The table below lists the electron affinity, band gap and ionisation energy of 6 films that contain titanium, all calculated with PBE in VASP 6.6.1. The structures used here had been relaxed beforehand with a different method, PBEsol.

| crystal | crystal structure | film | electron affinity (eV) | band gap (eV) | ionisation energy (eV) |
|---|---|---|---|---|---|
| HfTiO4(100) | Pmn2_1 | 7.8 Å | 3.4 | 3.93 | 7.37 |
| TiO2(001) | P4_2/mnm | 7.4 Å | 4.1 | 1.57 | 5.67 |
| Hf2Ti2SeO7(100) | – | 12 Å, Se at the surface | 4.7 | 1.31 | 5.98 |
| Ti2InN3(10-10) | P-3m1 | 5.3 Å | 4.6 | 0.88 | 5.43 |
| KTiSe2(11-20) | R3m | 3.7 Å | 3.2 | 0.35 | 3.53 |
| Ti2CO2(100) | I-4m2 | 9.8 Å | 4.1 | 0.19 | 4.34 |

Crystals with a higher ionisation energy tend to have a larger band gap as well, though there are exceptions. Exceptions exist. Take Hf2Ti2SeO7(100): its ionisation energy, 5.98 eV, is higher than that of TiO2(001), 5.67 eV. Yet its band gap, 1.31 eV, is smaller than that of TiO2(001), 1.57 eV. At the top end of the band gap range sits HfTiO4(100) with 3.93 eV, and at the bottom end sits Ti2CO2(100) with 0.19 eV.